The table lists the defect formation energy and maximum shift of a host atom of 13 point defects in crystals that contain germanium, calculated with LDA in Quantum ESPRESSO 7.5.

| crystal | crystal structure | defect | defect formation energy (eV) | max. shift of a host atom (Å) |
|---|---|---|---|---|
| Si5GeN8 | Pm | Si vacancy (site 5 of 5), cell of 27 atoms | 12.468 | 0.187 |
| Zr2SiGeO8 | I-4 | O vacancy (next to 1 Si), cell of 23 atoms | 6.357 | 0.191 |
| GeO2 | P4_2/mnm | Ge vacancy, cell of 23 atoms | 6.134 | 0.089 |
| MoSiGe | I4mm | Ge-on-Mo antisite, cell of 27 atoms | 4.769 | 0.075 |
| Ge3N4 | P31c | N interstitial, cell of 29 atoms | 4.224 | 0.349 |
| Si2GeN4 | R3m | N vacancy (site 1 of 4), cell of 27 atoms | 3.651 | 0.189 |
| Si7Ge3 | R3m | Ge interstitial, cell of 31 atoms | 3.475 | 0.197 |
| V3Ge | Pm-3n | Ge vacancy, cell of 31 atoms | 3.428 | 0.027 |
| Si5GeSn2 | Pm | Cu interstitial, cell of 33 atoms | 1.176 | 0.069 |
| Si4Ge3 | R3m | Si-on-Ge antisite (site 3 of 6), cell of 42 atoms | 0.007 | 0.041 |
| WMoSi3Ge | P4mm | Si-on-Ge antisite, cell of 24 atoms | -0.579 | 0.025 |
| ZrGe5N8 | R-3m | Zr-on-Ge antisite (4-fold site), cell of 28 atoms | -2.905 | 0.188 |
| Si2GeC | R3m | F interstitial, cell of 29 atoms | -4.199 | 1.317 |

The maximum shift of a host atom is largest for the F interstitial in Si2GeC (1.317 Å) and smallest for the Si-on-Ge antisite in WMoSi3Ge (0.025 Å). Knowing the defect formation energy of a crystal in this table does not allow a useful estimate of its maximum shift of a host atom. The defects are neutral, and their energies refer to atoms exchanged with the pure elements.